Calculated volume per atom, band gap and effective hole mass of crystals of 5 elements

For 11 crystals of 5 elements, the table gives the volume per atom, band gap and effective hole mass. These are calculated values, obtained with PBEsol in GPAW 26.7.0.

\begin{tabular}{lrrr}
\hline
crystal & volume per atom (Å³) & band gap (eV) & hole mass (mₑ) \\
\hline
ZnCdSiGeO6 (Pc) & 9.351 & 2.14 & 1.720 \\
Cs2SnPbBr4Cl2 (I4/mmm) & 37.609 & 0.77 & 0.085 \\
YTaSiGeO8 (I-4) & 10.273 & 3.43 & 1.528 \\
MgZn2CdSe3S (Cm) & 23.808 & 1.30 & 0.313 \\
SrCa2Ga3Ge3H3 (R3) & 17.708 & 0.35 & 0.264 \\
ZrHfSiSnO8 (Pmmm) & 11.434 & 1.64 & 2.274 \\
Zn4In2CuAgSe8 (Amm2) & 23.940 & 0.30 & 0.114 \\
Cs4NaLiGa2Cl12 (R3m) & 26.766 & 3.15 & 1.765 \\
Mg2Ge2SbAs2P (C2) & 25.357 & 0.67 & 0.145 \\
Rb2Ti2Ag2PN3 (Fmm2) & 20.356 & 0.45 & 0.986 \\
MgCdSi2As2P2 (C2) & 22.122 & 1.24 & 0.269 \\
\hline
\end{tabular}

At 3.43 eV, YTaSiGeO8 tops the table in band gap, while Zn4In2CuAgSe8 sits at the bottom with 0.30 eV. Crystals with a larger band gap tend to have a larger effective hole mass as well, though the trend has exceptions. The trend does not hold for Cs2SnPbBr4Cl2 compared with SrCa2Ga3Ge3H3. Although Cs2SnPbBr4Cl2 has the larger band gap, 0.77 eV against 0.35 eV, its effective hole mass of 0.085 mₑ is smaller than the 0.264 mₑ of SrCa2Ga3Ge3H3.